What you see in the table are the minimum direct gaps of 8 crystals that contain selenium, calculated with LDA+SOC using VASP 6.6.1. We took the structures as relaxed with PBE+D3(BJ) and did not relax them again. The mean atomic mass is just the formula's atomic masses averaged, so it is not an output of the calculations.

| crystal | structure | minimum direct gap (eV) | mean atomic mass (u) |
|---|---|---|---|
| WMoTeSe3 | P3m1 | 1.128 | 107.4 |
| WSeS | P6_3mc | 1.504 | 98.3 |
| WSeS | P-6m2 | 0.762 | 98.3 |
| SnSe2 | CdI2 type | 0.616 | 92.2 |
| Ga4TeSe3 | P3m1 | 0.178 | 80.4 |
| As2Se3 | C2/m | 0.566 | 77.4 |
| MoSeS | P6_3mc | 1.549 | 69.0 |
| MoSeS | P-6m2 | 0.829 | 69.0 |

The minimum direct gap spans from 0.178 eV for Ga4TeSe3 up to 1.549 eV for MoSeS (P6_3mc). Sorting by mean atomic mass tells you little about the minimum direct gap. The two don't follow each other in any obvious way in this set. For the 4 crystals that contain sulfur, the minimum direct gap averages 1.161 eV, compared with 0.622 eV for the remaining ones.